# A table of gap between filled and empty levels, maximum shift of a host atom and defect formation energy for point defects in crystals that contain sulfur

Each row of the table below is one of 7 point defects in crystals that contain sulfur. The columns give the gap between filled and empty levels, maximum shift of a host atom and defect formation energy, which we calculated with PBEsol in VASP.

\begin{tabular}{lrrrrr}
\hline
crystal & crystal structure & defect & gap between filled and empty levels (eV) & max. shift of a host atom (Å) & defect formation energy (eV) \\
\hline
ZnCdHgS3 & P3m1 & F interstitial, cell of 25 atoms & 0.00 & 0.11 & -1.2 \\
ZnCd3S4 & P3m1 & Cd-on-Zn antisite, cell of 32 atoms & 1.17 & 0.16 & 0.2 \\
Zn2SeS & R3m & Se-on-S antisite, cell of 28 atoms & 1.45 & 0.09 & 0.3 \\
Y2Se2S & P-6m2 & Se-on-S antisite, −1\% biaxial strain in the (0001) plane, cell of 35 atoms & 0.71 & 0.14 & 0.9 \\
AgAsS2 & R-3 & S-on-As antisite, cell of 24 atoms & 0.00 & 0.43 & 1.3 \\
CrCuS2 & R3m & S interstitial, cell of 29 atoms & 0.15 & 0.59 & 1.6 \\
Cd2SeS & P3m1 & Se vacancy (site 2 of 2), cell of 31 atoms & 1.02 & 0.55 & 2.7 \\
\hline
\end{tabular}

When we sorted the crystals by maximum shift of a host atom, the defect formation energy mostly rose along with it: where the maximum shift of a host atom was larger, the defect formation energy was usually higher too. The trend did not hold for every pair. The F interstitial in ZnCdHgS3 had the larger maximum shift of a host atom (0.11 Å against 0.09 Å), yet its defect formation energy (−1.2 eV) was lower than that of the Se-on-S antisite in Zn2SeS (0.3 eV). The mean maximum shift of a host atom was 0.12 Å for the 3 crystals that contain zinc and 0.43 Å for all the others. The maximum shift of a host atom was largest for the S interstitial in CrCuS2 at 0.59 Å and smallest for the Se-on-S antisite in Zn2SeS at 0.09 Å. In these calculations the defects carried no charge, and the energies assumed that atoms were exchanged with the pure elements.